**Table of calculated density and mean nearest-neighbour distance: crystals that contain barium**

For 13 crystals that contain barium, the density and mean nearest-neighbour distance were calculated with TM, using VASP 6.6.1. The results are given in the table below.

```
crystal            structure  density (g/cm³)  mean nearest-neighbour distance (Å)
BaZnSi              P6_3/mmc            4.912                               2.8182
BaTiSe3     cubic perovskite            5.529                               2.7199
Ba2SrO3                 Cmcm            5.913                               2.6282
BaTiS3      cubic perovskite            4.241                               2.5954
BaZrO3      cubic perovskite            6.169                               2.2775
Ba2ScSnO6              Fm-3m            6.125                               2.2486
Ba2ScTiO6              Fm-3m            5.621                               2.1749
BaTiO3      cubic perovskite            6.051                               2.1656
Ba2AgSbO6               I4/m            6.868                               2.1603
Ba2HfTiO6               P4mm            7.226                               2.1515
BaSrAgSbO6               I-4            6.522                               2.1427
Ba2FePbO6              Fm-3m            7.534                               2.1404
BaReF6                  R-3m            6.201                               2.0744
```

Of the crystals in the table, BaZnSi has the largest mean nearest-neighbour distance, at 2.8182 Å, and BaReF6 has the smallest, at 2.0744 Å. The density and the mean nearest-neighbour distance mostly move in opposite directions. A crystal with a higher density usually has a smaller mean nearest-neighbour distance. Comparing Ba2HfTiO6 with BaReF6 shows an exception. The density of Ba2HfTiO6 is higher (7.226 g/cm³ against 6.201 g/cm³), while its mean nearest-neighbour distance is larger (2.1515 Å against 2.0744 Å). Another exception is BaTiSe3 compared with BaTiS3. The density of BaTiSe3 is higher, at 5.529 g/cm³ versus 4.241 g/cm³, but its mean nearest-neighbour distance (2.7199 Å) is larger than that of BaTiS3 (2.5954 Å). For BaTiO3 2.1656 Å, BaTiS3 2.5954 Å, BaTiSe3 2.7199 Å, where a single element moves down its group, the mean nearest-neighbour distance goes up at each step.